Calculated minimum direct gap, effective electron mass, density and volume per atom for crystals that contain cadmium

The values below were calculated, not measured. They cover minimum direct gap, effective electron mass, density and volume per atom for 11 crystals that contain cadmium and were obtained with PBE+D3(BJ) in GPAW.

| crystal | structure | minimum direct gap (eV) | electron mass (mₑ) | density (g/cm³) | volume per atom (Å³) |
|---|---|---|---|---|---|
| CdCl2 | Ibam | 3.10 | 0.428 | 3.7 | 27.5 |
| CdH2O2 | P-3m1 | 2.06 | 0.319 | 4.9 | 10.0 |
| Na2Cd3Te4 | P-43m | 1.03 | 0.109 | 5.0 | 33.3 |
| Cd4SeS3 | P3m1 | 0.82 | 0.109 | 5.0 | 25.8 |
| ZnCd2Br6 | P-3m1 | 2.81 | 0.267 | 5.1 | 27.7 |
| CdHgBr4 | P-4m2 | 1.76 | 0.292 | 5.3 | 33.1 |
| CdI2 | CdI2 type | 2.58 | 0.454 | 5.7 | 35.4 |
| Zn2CdTe3 | P6_3mc | 0.92 | 0.082 | 5.8 | 30.0 |
| ZrCdBr2O2 | P4mm | 1.42 | 0.408 | 5.8 | 18.9 |
| CdPbTeSe | Pmm2 | 1.34 | 0.279 | 5.9 | 37.0 |
| CdPbI4 | P2/m | 2.49 | 0.514 | 5.9 | 38.6 |

A tendency showed between minimum direct gap and effective electron mass: the two mostly rose together. Against this tendency, ZnCd2Br6 had a larger minimum direct gap than ZrCdBr2O2 (2.81 eV and 1.42 eV) but a smaller effective electron mass (0.267 mₑ and 0.408 mₑ). At the top of the range in minimum direct gap stood CdCl2 with 3.10 eV, and at the bottom Cd4SeS3 with 0.82 eV.